## Maximum zone-centre phonon frequency without LO shift, density and effective electron mass of crystals of space group R3m

Take 10 crystals of space group R3m. Their maximum zone-centre phonon frequency without LO shift, density and effective electron mass were worked out with PBE+D3(BJ) in VASP, and that is what the table shows.

| crystal | max. phonon at Γ, no LO shift (cm⁻¹) | density (g/cm³) | electron mass (mₑ) |
|---|---|---|---|
| LiAsNF | 614 | 3.926 | 0.634 |
| LiBiNF | 492 | 7.164 | 0.663 |
| LuAgNF | 486 | 8.771 | 0.439 |
| LiInNCl | 470 | 4.612 | 0.175 |
| MoAsF | 435 | 6.567 | 0.840 |
| Al2AsP | 424 | 3.092 | 0.321 |
| AlInPCl | 379 | 3.797 | 0.363 |
| Al2SbAs | 361 | 4.019 | 0.105 |
| Zn2PI | 351 | 4.762 | 0.163 |
| As2Te2S | 231 | 6.036 | 0.082 |

The maximum zone-centre phonon frequency without LO shift and the effective electron mass go the same way on the whole, in that the higher the one, the larger the other, as a rule rather than without fail. Compare LiAsNF with MoAsF. The maximum zone-centre phonon frequency without LO shift is higher for LiAsNF (614 cm⁻¹ against 435 cm⁻¹), but the effective electron mass of LiAsNF is smaller (0.634 mₑ against 0.840 mₑ). Whether all of these crystals can be made is not something this kind of calculation shows, and some of them exist only on paper.